### Films with (010) faces, with calculated mean nearest-neighbour distance and surface energy

Listed below are 6 films with (010) faces together with their mean nearest-neighbour distance and surface energy. The values come from PET-MAD-S 1.6 calculations performed in UPET 0.3.1.

| crystal | crystal structure | film | mean nearest-neighbour distance (Å) | surface energy (J/m²) |
|---|---|---|---|---|
| Sn2Te5(010) | C2/m | 4.3 Å | 2.77 | 0.3 |
| CuAsS(010) | Pnma | 3.8 Å | 2.22 | 0.4 |
| Mg3ZnIn2(010) | P-62m | 5.0 Å | 2.94 | 0.7 |
| Nb2AsP(010) | Pc | 14.3 Å | 2.53 | 1.9 |
| Ta2AsP(010) | Imm2 | 5.1 Å | 2.52 | 2.8 |
| WMo3(010) | Immm | 4.4 Å | 2.57 | 3.0 |

The surface energy is highest for WMo3(010) and lowest for Sn2Te5(010), with values of 3.0 J/m² and 0.3 J/m² respectively. In this set of crystals, the mean nearest-neighbour distance shows no clear dependence on the surface energy.